**Calculated elastic constant C44 and longitudinal speed of sound for crystals of two elements**

This table lists elastic constant C44 and longitudinal speed of sound for 9 crystals of two elements, all calculated with MACE-MPA-0 in MACE.

```
crystal,C44 (GPa),longitudinal speed of sound (km/s)
NbRh3 (Cu3Au type),158.05,6.33
Ni3Pd (R-3m),79.54,5.74
NiH (rock salt),75.90,5.93
CaGe2 (R-3m),37.30,4.77
SrGa3 (Cu3Au type),26.84,3.52
ZnTe (rock salt),20.69,3.39
InAu2 (I4/mmm),16.26,2.83
ThRu2 (cubic Laves),12.67,3.90
MgGa3 (Cu3Au type),10.95,3.43
```

There's a general trend here: the higher the elastic constant C44, the higher the longitudinal speed of sound, more or less. It doesn't hold for ZnTe compared with ThRu2. Its elastic constant C44 is higher (20.69 GPa against 12.67 GPa), yet its longitudinal speed of sound, at 3.39 km/s, is lower than that of ThRu2, at 3.90 km/s. The highest longitudinal speed of sound in the table belongs to NbRh3, at 6.33 km/s, and the lowest to InAu2, at 2.83 km/s.